This covers 16 phosphorus-doped crystals. For each one the table gives change in volume per atom, substitution energy and distance to the site's neighbours, calculated with PBEsol in the unnamed code.

```
crystal	crystal structure	defect	change in volume (%)	substitution energy (eV)	mean distance to neighbours (Å)
InN	wurtzite	P-doped, cell of 48 atoms	-1.6	-0.377	1.706
In2SeS2	I4_1md	P-doped, cell of 40 atoms	0.6	2.161	2.525
Ba2LaNbO6	C2/m	P-doped, cell of 40 atoms	3.2	6.558	2.540
Sr2As	I4/mmm	P-doped, cell of 30 atoms	-0.6	0.217	3.304
TaCr3CN3	P3m1	P-doped, cell of 32 atoms	3.2	0.547	2.286
Ba2TiNbO6	P4/mmm	P-doped, cell of 30 atoms	4.2	5.971	2.278
HgSe	R3m	P-doped, −1.2% biaxial strain in the (111) plane, cell of 32 atoms	-0.8	0.990	2.443
Si4Ge3SnC2	Cm	P-doped, cell of 30 atoms	-1.0	-0.278	2.332
Al2CuAgTe4	I-4	P-doped, cell of 32 atoms	-2.3	0.629	2.327
Nb3Se4	P6_3/m	P-doped, cell of 42 atoms	-0.8	-0.168	2.571
AlGa3In2N6	P3m1	P-doped, cell of 48 atoms	2.7	1.803	2.214
BaBiO3	R-3	P-doped, cell of 30 atoms	3.4	4.727	2.573
InAs	rock salt	P-doped, cell of 32 atoms	-0.6	0.088	2.756
MgTa2O6	Pmn2_1	P-doped, cell of 36 atoms	1.9	6.975	2.454
ZnGa2O4	spinel	P-doped, cell of 28 atoms	4.8	6.275	2.281
HfTaNb4N6	Amm2	P-doped, cell of 24 atoms	4.3	3.514	2.359
```

Of all these crystals, P-doped Sr2As has the largest distance to the site's neighbours and P-doped InN the smallest. The values are 3.304 Å and 1.706 Å. I see no clear link between distance to the site's neighbours and change in volume per atom in this table. For P-doped Nb3Se4 the distance to the site's neighbours is 2.571 Å, for P-doped Ba2LaNbO6 it is 2.540 Å, so nearly the same. The change in volume per atom is −0.8 % for P-doped Nb3Se4 but 3.2 % for P-doped Ba2LaNbO6. Of these crystals, 4 contain nitrogen. Their mean distance to the site's neighbours is 2.141 Å, against 2.532 Å for the rest. These are neutral defects. Their energies count atoms as exchanged with the pure elements.